**Point defects in crystals that contain tellurium: calculated outward shift of the neighbours, defect formation energy and maximum shift of a host atom**

This table gathers calculated values of outward shift of the neighbours, defect formation energy and maximum shift of a host atom for 11 point defects in crystals that contain tellurium. The calculations used SevenNet-0+D3(BJ) and were run in SevenNet.

```
crystal       crystal structure                                                                      defect  mean outward shift of neighbours (Å)  defect formation energy (eV)  max. shift of a host atom (Å)
W4Te3S5                      Pm                             S-on-W antisite (site 2 of 4), cell of 24 atoms                                   0.1                           4.2                           0.26
Ga8TeSe7                   P3m1                                  Se vacancy (site 1 of 7), cell of 47 atoms                                  -0.2                           2.4                           0.24
Zn5Te3Se2                   R3m                                  Zn vacancy (site 1 of 5), cell of 29 atoms                                  -0.2                           2.0                           0.44
Al2Te3                       R3                                  Te vacancy (site 3 of 4), cell of 29 atoms                                  -0.6                           1.7                           0.62
MgTe                   wurtzite                                                Te vacancy, cell of 35 atoms                                  -0.8                           1.6                           0.80
CrSiTe3                       –                                         Cr vacancy, sheet, cell of 29 atoms                                   0.0                           1.6                           0.12
Bi4Te3S3                   P2/m                           Bi-on-Te antisite (6-fold site), cell of 30 atoms                                   0.0                           0.8                           0.04
Mo4Te2SeS5                 P3m1                            Se-on-S antisite (site 5 of 5), cell of 36 atoms                                   0.0                           0.4                           0.04
Bi2Sb2Te3Se3                 Pm                 Te-on-Se antisite (next to 1 Bi and 2 Sb), cell of 30 atoms                                   0.1                           0.2                           0.09
WMoTe2S2                   P3m1                                          Mo-on-W antisite, cell of 24 atoms                                   0.0                          -0.3                           0.05
Mo2TeSeS2                  P3m1  S-on-Se antisite, −3% biaxial strain in the (0001) plane, cell of 24 atoms                                   0.0                          -0.6                           0.02
```

The defect formation energy and the maximum shift of a host atom broadly rise together: where the defect formation energy is higher, the maximum shift of a host atom is mostly larger. Compare the Se vacancy in Ga8TeSe7 and the Te vacancy in MgTe: the defect formation energy is higher for the Se vacancy in Ga8TeSe7 (2.4 eV against 1.6 eV), while the maximum shift of a host atom of the Se vacancy in Ga8TeSe7 is smaller (0.24 Å against 0.80 Å).

We consider neutral defects only, and their energies assume atoms are exchanged with the pure elements.